## Density and volume per atom of crystals that contain antimony

Calculations with PET-MAD-S 1.6+D3(BJ) in UPET 0.3.1 gave the density and volume per atom of 8 crystals that contain antimony, which are collected in the table. Unlike the other columns, the mean atomic mass was not calculated but derived from the formula.

```
crystal	structure	density (g/cm³)	volume per atom (Å³)	mean atomic mass (u)
SbI3	P6_3	5.09	41.0	125.62
SbBr3	P6_3	4.16	36.1	90.37
In2SbP	P-4m2	5.37	29.6	95.59
SbCl3	P6_3	3.10	30.5	57.03
Bi2Sb4Te9	P-3m1	6.77	33.6	136.89
B2SbP	P-4m2	5.03	14.4	43.59
B4SbP3	P-43m	4.14	12.9	32.24
Li6SbAs	P4/mmm	3.25	15.2	29.79
```

A higher mean atomic mass mostly goes together with a larger volume per atom in this table. In2SbP and SbBr3 do not follow the tendency. The mean atomic mass is 95.59 u for In2SbP and 90.37 u for SbBr3, so higher for In2SbP, while the volume per atom of In2SbP (29.6 Å³) is smaller than that of SbBr3 (36.1 Å³).